Sheets that contain bismuth: calculated minimum direct gap and electron affinity

For 11 sheets that contain bismuth, the minimum direct gap and electron affinity were calculated with HSE06@PBE. The program used was GPAW 26.7.0. The table below shows the results. The structures used here are not relaxed with the same method. They were relaxed earlier with r2SCAN+D3(BJ).

<table>
<tr><th>crystal</th><th>form</th><th>minimum direct gap (eV)</th><th>electron affinity (eV)</th></tr>
<tr><td>Bi2Sb2Te5Se</td><td>3 layers</td><td>0.61</td><td>4.421</td></tr>
<tr><td>LuBiS2O</td><td>2 layers</td><td>0.92</td><td>4.074</td></tr>
<tr><td>Bi3SbTe6</td><td>2 layers</td><td>0.92</td><td>4.274</td></tr>
<tr><td>Bi2S2O</td><td>2 layers</td><td>1.07</td><td>4.167</td></tr>
<tr><td>Bi2TeSe2</td><td>parallel, Se over Te</td><td>1.29</td><td>4.595</td></tr>
<tr><td>BiSb3Se6</td><td>single layer</td><td>1.36</td><td>4.702</td></tr>
<tr><td>Bi2S3</td><td>turned 180°, S over Bi</td><td>1.43</td><td>5.091</td></tr>
<tr><td>Bi2Te3</td><td>single layer</td><td>1.68</td><td>4.198</td></tr>
<tr><td>AgBiP2Se6</td><td>4 layers</td><td>2.16</td><td>3.840</td></tr>
<tr><td>BiSbS2I2</td><td>2 layers</td><td>2.35</td><td>3.782</td></tr>
<tr><td>BiBrO</td><td>single layer</td><td>4.02</td><td>4.524</td></tr>
</table>

The largest electron affinity in the table belongs to Bi2S3 (5.091 eV), and the smallest to BiSbS2I2 (3.782 eV). Knowing the electron affinity of a crystal in this table does not tell us much about its minimum direct gap.